# The volume per atom and density of crystals that contain arsenic

Using UPET at the PET-MAD-S 1.6 level, the volume per atom and density were worked out for 11 crystals that contain arsenic, as the table shows. The mean atomic mass in the table was not a result of the calculations. It followed directly from the chemical formula.

```
crystal             volume per atom (Å³)  mean atomic mass (u)  density (g/cm³)
B6As (R-3m)                        9.214                 19.97             3.60
BAs (rock salt)                   11.973                 42.87             5.95
PdAs2 (Pa-3)                      18.484                 85.42             7.67
AlGa4As2P3 (R3m)                  21.297                 54.86             4.28
Ga3As2P (Cmc2_1)                  21.930                 65.00             4.92
SrCuAs (P6_3/mmc)                 22.274                 75.36             5.62
Ga7As6P (R3m)                     22.429                 69.18             5.12
Ga7Sb2As4P (R3m)                  24.109                 75.87             5.23
GaIn4As5 (Cm)                     27.324                 90.36             5.49
MgIn2SnAs4 (I-42m)                28.125                 84.04             4.96
Ga2In4Sb3AsP2 (P1)                28.387                 91.74             5.37
```

The mean atomic mass and the volume per atom tended to go up together in this table. Not every pair followed this tendency. PdAs2 had the higher mean atomic mass (85.42 u against 69.18 u for Ga7As6P), yet its volume per atom was smaller: 18.484 Å³ against 22.429 Å³. PdAs2 and MgIn2SnAs4 matched closely in mean atomic mass, with 85.42 u and 84.04 u, while their volumes per atom of 18.484 Å³ and 28.125 Å³ were clearly apart. Among the 3 crystals that contain indium, the volume per atom averaged 27.945 Å³, against 18.964 Å³ among the rest.

The calculations left open whether all of these crystals could be made. A few existed only as predictions on paper.